### Results for crystals of space group I4/mmm: density of states near the Fermi level, mean nearest-neighbour distance and formation energy

This table holds calculated density of states near the Fermi level, mean nearest-neighbour distance and formation energy for 15 crystals of space group I4/mmm. The calculations used r2SCAN and were run in the unnamed plane-wave code.

```
crystal,DOS within 0.2 eV of the Fermi level (states/eV per atom),mean nearest-neighbour distance (Å),formation energy (eV/atom)
Pd2Pt,1.88,2.77,-0.0169
Ru2Mo,1.23,2.66,0.1164
YScSn,1.15,3.10,-0.7736
Ta8Co,0.93,2.78,0.0093
Cu2Ru,0.76,2.53,0.2311
VSi3,0.69,2.54,0.1883
InCo4Sn2Sb,0.67,2.53,0.5474
Pd2W,0.65,2.71,0.1218
Nb2Au3,0.65,2.88,-0.1478
TiMoGe,0.62,2.62,-0.4595
NbAl2,0.61,2.73,-0.1705
ThPt2Si2,0.45,2.59,-1.0821
HfCo2Si2,0.43,2.35,-0.7017
MgIn3,0.39,3.22,-0.0618
ScZn2Ge2,0.31,2.61,-0.2191
```

In this table the formation energy and the mean nearest-neighbour distance show no clear relation. The mean nearest-neighbour distance ranges from 2.35 Å for HfCo2Si2 to 3.22 Å for MgIn3.